We computed formation energy and volume per atom with PBEsol in Quantum ESPRESSO for 7 crystals of space group R3m that contain phosphorus, and the table gives the results.

| crystal | formation energy (eV/atom) | volume per atom (Å³) |
|---|---|---|
| ZrHf2PC | −0.8390 | 16.771 |
| Al2SbP | −0.2699 | 24.500 |
| Al3Ga2AsP4 | −0.4812 | 20.791 |
| Hg2PF | −0.3630 | 23.109 |
| Ga5Sb2As2P | −0.2037 | 24.425 |
| Al5Sb2As2P | −0.2883 | 24.741 |
| Al5AsP4 | −0.5456 | 20.903 |

As a rule, crystals with a larger volume per atom here also have a higher formation energy, though not every pair follows it. The tendency does not hold for Al5Sb2As2P and Ga5Sb2As2P. The volume per atom is 24.741 Å³ for Al5Sb2As2P and 24.425 Å³ for Ga5Sb2As2P, while the formation energy is −0.2883 eV/atom and −0.2037 eV/atom respectively, so the formation energy of Al5Sb2As2P is lower. A mean formation energy of −0.2540 eV/atom holds for the 3 crystals that contain antimony, while the rest average −0.5572 eV/atom.